Computed densities of states near the Fermi level of crystals of four elements

Below are the densities of states near the Fermi level of 9 crystals of four elements. These were computed, not measured. We used PBE as run in CP2K 2026.2. Before these calculations, the structures were relaxed with PBEsol. The mean atomic mass came from the formula alone, not from the calculations.

\begin{tabular}{lrrr}
\hline
crystal & structure & mean atomic mass (u) & DOS within 0.2 eV of the Fermi level (states/eV per atom) \\
\hline
ZnInAuO4 & R3m & 63 & 0.24 \\
NaLaTa2O6 & P4/mmm & 62 & 0.26 \\
Mn2PdSe2S & P3m1 & 68 & 0.29 \\
TiNbAlC & P-3m1 & 45 & 0.30 \\
HfNb4C2N3 & R3m & 62 & 0.32 \\
V3CrMoN5 & P3m1 & 37 & 0.49 \\
BaSrRu2O6 & Amm2 & 52 & 0.64 \\
MnFe2Ni2Pt3 & Pmmm & 109 & 0.77 \\
FeCu2MoSb2 & P4mm & 87 & 1.42 \\
\hline
\end{tabular}

The highest density of states near the Fermi level belonged to FeCu2MoSb2. It came to 1.42 states/eV per atom. The lowest belonged to ZnInAuO4, at 0.24 states/eV per atom. Density of states near the Fermi level and mean atomic mass showed no clear relation in this table.